We calculate the formation energy, density and minimum optical phonon frequency of 9 crystals of four elements with LDA in VASP 6.6.1, and the following table reports the results.

| crystal | structure | formation energy (eV/atom) | density (g/cm³) | min. optical phonon at Γ (cm⁻¹) |
|---|---|---|---|---|
| TiSnPb2O6 | P4mm | -2.213 | 8.79 | -77.4 |
| Mg3CdSe3S | R3m | -1.120 | 3.78 | 59.4 |
| CdHgAsI | R3m | -0.243 | 6.72 | 24.4 |
| GaBSbP | P3m1 | -0.019 | 5.20 | 75.5 |
| ZrHf2TiSe8 | P-42m | -1.016 | 7.09 | -45.9 |
| ZrHf2Ge3O9 | P4/mmm | -2.454 | 6.80 | -244.8 |
| AlGaAu2O4 | R-3m | -1.856 | 10.25 | 57.8 |
| Cs4WTeO6 | P3 | -1.881 | 5.20 | 42.9 |
| Os2P2NCl | Pc | -0.094 | 9.98 | 120.2 |

For the minimum optical phonon frequency, Os2P2NCl marks the upper end of the table at 120.2 cm⁻¹, and ZrHf2Ge3O9 marks the lower end at -244.8 cm⁻¹. As a rule, though not without exception, the crystals with the higher formation energy also show the higher minimum optical phonon frequency. Compare CdHgAsI with Mg3CdSe3S. The formation energy of CdHgAsI is higher (-0.243 eV/atom against -1.120 eV/atom), while its minimum optical phonon frequency is lower (24.4 cm⁻¹ against 59.4 cm⁻¹). A mean minimum optical phonon frequency of -55.4 cm⁻¹ characterizes the 4 crystals that contain oxygen, compared with 46.7 cm⁻¹ for the others.

LDA tends to underestimate volumes a little, so the densities it gives are slightly higher than measured. Negative entries in the phonon table stand for imaginary frequencies. Wherever one appears, the structure is unstable in the form given.